Calculated band gap, electron affinity and ionisation energy for films with (11-20) faces

Below are the band gap, electron affinity and ionisation energy of 14 films with (11-20) faces. All values come from PBE calculations run in SIESTA 5.4.2. The calculations use geometries relaxed earlier with r2SCAN.

```
crystal            crystal structure             film  band gap (eV)  electron affinity (eV)  ionisation energy (eV)
GaInBiAs(11-20)                  R3m           13.2 Å            0.3                   3.892                     4.2
AlGa2Sb2As(11-20)               P3m1            4.2 Å            1.5                   3.438                     4.9
K2PtC2(11-20)                  P-3m1            7.8 Å            0.4                   1.805                     2.3
BaCd2P2(11-20)                 P-3m1            8.9 Å            0.9                   2.607                     3.5
Na2PtC2(11-20)                 P-3m1            9.1 Å            0.2                   2.962                     3.2
NaLuS2(11-20)                   R-3m            5.8 Å            1.7                   2.546                     4.3
Si3Sn(11-20)                    P3m1  8.0 Å, H-capped            1.5                   3.164                     4.7
SnPbSe2(11-20)                  R-3m            4.3 Å            1.3                   3.229                     4.5
AlInP2(11-20)                    R3m            4.0 Å            2.2                   3.503                     5.7
ScAlO3(11-20)                    R3c            5.1 Å            3.6                   2.714                     6.3
KNO3(11-20)                      R3m            8.3 Å            3.0                   2.791                     5.8
InP(11-20)                  wurtzite            8.4 Å            1.7                   3.654                     5.3
Ba2PCl(11-20)                   R-3m            4.6 Å            2.0                   0.505                     2.5
CsGeCl3(11-20)                   R3m           11.6 Å            2.8                   2.765                     5.5
```

- ScAlO3(11-20) shows the largest band gap in the table (3.6 eV). The smallest band gap belongs to Na2PtC2(11-20) (0.2 eV).
- As a rule, the band gap rises as the ionisation energy rises, although individual crystals deviate.
- One exception is SnPbSe2(11-20) compared with Ba2PCl(11-20). Its ionisation energy of 4.5 eV exceeds the 2.5 eV of Ba2PCl(11-20), while its band gap of 1.3 eV is smaller than the 2.0 eV of Ba2PCl(11-20).
- Splitting the table, the 3 crystals that contain aluminium give a mean band gap of 2.4 eV and the others a mean of 1.4 eV.